Below are reflectance at 589 nm, extinction coefficient at 193 nm and band gap of 7 crystals that contain oxygen. None of the values is measured. They were computed in Elk with PBEsol. The structures were relaxed beforehand with r2SCAN. Unlike the other columns, the mean atomic mass is taken from the formula.

```
crystal	structure	mean atomic mass (u)	reflectance at 589 nm (%)	extinction coefficient at 193 nm	band gap (eV)
Ca6SiSnO2	P4/mmm	42	41.6	1.7	0.00
La2ScAlO6	R-3	45	16.1	1.1	4.29
Ca3SnO	Pm-3m	51	42.2	1.9	0.00
La2AlInO6	R-3	52	15.5	1.0	4.07
PbTiO3	cubic perovskite	61	29.9	2.3	1.58
NbPbO3	cubic perovskite	70	9.4	2.1	0.00
PbO2	rutile	80	20.8	0.8	0.00
```

At the top of the extinction coefficient at 193 nm range is PbTiO3, with 2.3. At the bottom is PbO2, with 0.8. Knowing the extinction coefficient at 193 nm of a crystal here says little about its reflectance at 589 nm.